Substitution energy and density of states near the Fermi level of germanium-doped crystals that contain palladium

The 6 germanium-doped crystals that contain palladium in the table below were treated with r2SCAN in VASP, and their calculated substitution energy and density of states near the Fermi level are listed.

```
crystal   crystal structure                      defect  substitution energy (eV)  DOS within 0.4 eV of the Fermi level (states/eV per atom)
NiPdSi                P-62m  Ge-doped, cell of 27 atoms                      0.83                                                      0.268
AlPd              CsCl type  Ge-doped, cell of 32 atoms                      1.69                                                      0.324
PdSi                  P2_13  Ge-doped, cell of 32 atoms                      0.02                                                      0.348
SrPd2As2             I4/mmm  Ge-doped, cell of 25 atoms                      0.15                                                      0.429
CaPd2Si2             I4/mmm  Ge-doped, cell of 25 atoms                      0.18                                                      0.486
Pd                      fcc  Ge-doped, cell of 27 atoms                     -1.66                                                      1.464
```

Ge-doped Pd shows the highest density of states near the Fermi level (1.464 states/eV per atom) and Ge-doped NiPdSi the lowest (0.268 states/eV per atom). A higher substitution energy is, on the whole, accompanied by a lower density of states near the Fermi level. Ge-doped CaPd2Si2 and Ge-doped PdSi depart from this pattern: with 0.18 eV against 0.02 eV, Ge-doped CaPd2Si2 has the higher substitution energy, yet its density of states near the Fermi level of 0.486 states/eV per atom is higher than the 0.348 states/eV per atom found for Ge-doped PdSi.

All defects are treated in the neutral charge state, with the elemental phases as the reservoirs for added or removed atoms.